Crystals of space group P-3m1, calculated volume per atom and shear modulus

The table lists volume per atom and shear modulus for 18 crystals of space group P-3m1, calculated with MACE-MPA-0 in MACE.

| crystal | volume per atom (Å³) | shear modulus (GPa) |
|---|---|---|
| TiVMo6N8 | 9.84 | 172.69 |
| TiAl2W3C2 | 13.29 | 109.48 |
| WMo2O9 | 14.31 | 109.40 |
| Li2ZrN2 | 10.38 | 109.34 |
| Ba3Hf2TiO9 | 14.26 | 96.36 |
| Hf3Nb2MoN6 | 11.31 | 95.32 |
| Ba3ZrSn2O9 | 14.90 | 82.50 |
| YSc2BiO6 | 14.35 | 55.67 |
| CoCu5 | 11.82 | 52.02 |
| Zr2TiS6 | 17.82 | 51.13 |
| Ta3Nb3As4C2 | 15.51 | 48.17 |
| Ti3Be2Ga | 13.63 | 44.65 |
| In2Ni3Au | 15.05 | 36.76 |
| Gd2O3 | 14.43 | 34.41 |
| LiMg3Au2 | 18.00 | 26.95 |
| Sr2CaTe3 | 36.19 | 22.00 |
| CaSi2Ge2 | 21.18 | 12.47 |
| SrCd2Bi2 | 33.14 | 7.20 |

Crystals with a higher shear modulus mostly have a smaller volume per atom. Compare Ba3ZrSn2O9 and Ti3Be2Ga: the shear modulus is higher for Ba3ZrSn2O9 (82.50 GPa, against 44.65 GPa), but the volume per atom is larger (14.90 Å³, against 13.63 Å³). The tendency also fails for WMo2O9 and CoCu5. With 109.40 GPa against 52.02 GPa, WMo2O9 has the higher shear modulus, while its volume per atom is larger: 14.31 Å³ against 11.82 Å³.